Elastic constant C33, Poisson's ratio and elastic constant C12 of crystals of space group P-6

Using UPET 0.3.1 at the PET-OMAD-S level, we obtain the elastic constant C33, Poisson's ratio and elastic constant C12 for 9 crystals of space group P-6. The table below summarizes them.

| crystal | C33 (GPa) | Poisson's ratio | C12 (GPa) |
|---|---|---|---|
| Ta3V2WC6 | 634 | 0.30 | 218 |
| Sc3V3N8 | 232 | 0.46 | 124 |
| Zr3Si3N8 | 307 | 0.38 | 119 |
| Pt6SiGeSn | 213 | 0.44 | 229 |
| Zr2Pd12Si3Ge | 203 | 0.40 | 173 |
| TaReMoP3 | 405 | 0.29 | 127 |
| V3B3N8 | 272 | 0.36 | 177 |
| Ir6Si2Ge | 334 | 0.43 | 290 |
| Ta5NbN6 | 623 | 0.25 | 207 |

The Poisson's ratio and the elastic constant C33 largely run against each other: where the Poisson's ratio is higher, the elastic constant C33 is usually lower. Compare Sc3V3N8 with Zr2Pd12Si3Ge. The Poisson's ratio of Sc3V3N8 is higher (0.46 against 0.40), while its elastic constant C33 is higher (232 GPa against 203 GPa).

Among these crystals, Sc3V3N8 has the highest Poisson's ratio, 0.46, and Ta5NbN6 the lowest, 0.25. For the 3 crystals that contain tantalum, the Poisson's ratio averages 0.28. The remaining crystals average 0.41.